Data set on crystals that contain hafnium: formation energy, mean nearest-neighbour distance and density

In the table, 14 crystals that contain hafnium are listed together with their formation energy, mean nearest-neighbour distance and density, obtained from PBEsol calculations performed in VASP.

```
crystal         structure  formation energy (eV/atom)  mean nearest-neighbour distance (Å)  density (g/cm³)
Zr7HfO16               P1                       -3.58                                2.099            6.391
Hf3TiO8              Pmmm                       -3.42                                2.125            9.645
ZrHfNb2O8              Pm                       -3.04                                2.065            7.396
HfSi3O8              Immm                       -2.87                                1.808            5.982
HfPbO3             I4/mcm                       -2.66                                2.182           10.550
Zr3Hf3SN6O2            Cm                       -2.06                                2.151            8.507
HfMoAs2O2            C2/m                       -1.42                                2.154            7.925
HfAlPd2            I4/mmm                       -0.84                                2.749           10.865
HfW2Mo3N6           P-3m1                       -0.70                                2.170           12.547
SrHfRu6Si4         P6/mmm                       -0.44                                2.513            8.701
HfNb3Ge4             Pmmn                       -0.35                                2.645            9.200
HfAlC2             P4/mmm                       -0.09                                2.217            8.471
Hf2Co        antifluorite                       -0.09                                2.636           12.243
CaHfAg7Hg3             Pm                       -0.08                                2.882           11.482
```

A broad positive relation between density and mean nearest-neighbour distance is observed: a higher density mostly goes with a larger mean nearest-neighbour distance. This does not hold for HfW2Mo3N6 compared with HfNb3Ge4. With a higher density, 12.547 g/cm³ versus 9.200 g/cm³, HfW2Mo3N6 nonetheless has a smaller mean nearest-neighbour distance, 2.170 Å versus 2.645 Å.